## Calculated lattice parameter a, formation energy and density of crystals of space group P3m1 that contain sulfur

Here we have calculated the lattice parameter a, formation energy and density for 7 crystals of space group P3m1 that contain sulfur, using PBE+D3(BJ) as the method and GPAW 26.7.0 as the program, and collected the results in a table. These results do not tell us whether all of the crystals can really be made. Some of them have so far appeared only in calculations.

```
crystal      a (Å)  formation energy (eV/atom)  density (g/cm³)
NbVW2S8     3.1880                      -1.016            6.077
Hf3PtSe5S3  3.6788                      -1.223            7.516
ReMo3Se7S   3.2484                      -0.574            7.645
Hf2VSe3S3   3.5559                      -1.268            6.403
PtWTeS3     3.3623                      -0.153            8.536
ZrHfTi2S8   3.5034                      -1.535            4.327
Ti2ReMoS8   3.2352                      -0.993            4.965
```

The formation energy and the density generally go up together here: where the formation energy is higher, the density is usually higher too. We should not expect the rule to hold for every pair. For Ti2ReMoS8 and Hf3PtSe5S3, the formation energy values are -0.993 eV/atom and -1.223 eV/atom, so Ti2ReMoS8 has the higher one, but the density values are 4.965 g/cm³ and 7.516 g/cm³, and the density of Ti2ReMoS8 is lower. Reading down the column, we find that the density is highest for PtWTeS3, at 8.536 g/cm³, and lowest for ZrHfTi2S8, at 4.327 g/cm³.